The table lists mean nearest-neighbour distance, formation energy and Debye temperature for 10 crystals that contain zinc, calculated with PET-MAD-S 1.6 in UPET.

\begin{tabular}{lrrrr}
\hline
crystal & structure & mean nearest-neighbour distance (Å) & formation energy (eV/atom) & elastic Debye temperature (K) \\
\hline
TiZnCl6 & R-3 & 2.367 & -1.564 & 311 \\
Mg5Zn3Se4S4 & Cm & 2.442 & -1.308 & 302 \\
MgZn3Se4 & P-43m & 2.474 & -1.009 & 272 \\
Zn3CdTeSe2S & Pmm2 & 2.445 & -0.793 & 248 \\
ZnSiN2 & R3m & 1.776 & -0.689 & 685 \\
ZnCd3Te2SeS & Cm & 2.545 & -0.672 & 191 \\
Mg2Zn3Cd2HgTe8 & Cm & 2.703 & -0.657 & 181 \\
Zn6Te5S & P-4m2 & 2.581 & -0.636 & 240 \\
Zn2Si2SbAsP2 & P1 & 2.344 & -0.241 & 383 \\
ZnCdSn2As4 & I-4 & 2.533 & -0.221 & 245 \\
\hline
\end{tabular}

The highest Debye temperature in the table belongs to ZnSiN2 (685 K), the lowest to Mg2Zn3Cd2HgTe8 (181 K). Crystals with a larger mean nearest-neighbour distance tend to have a lower Debye temperature, though not in every case. A departure from this pattern is seen for MgZn3Se4 and Zn3CdTeSe2S. Their mean nearest-neighbour distances are 2.474 Å and 2.445 Å, so MgZn3Se4 has the larger mean nearest-neighbour distance, but the Debye temperatures are 272 K and 248 K, so the Debye temperature of MgZn3Se4 is higher. Averaged over the 4 crystals that contain tellurium, the Debye temperature is 215 K, while the remaining crystals average 366 K.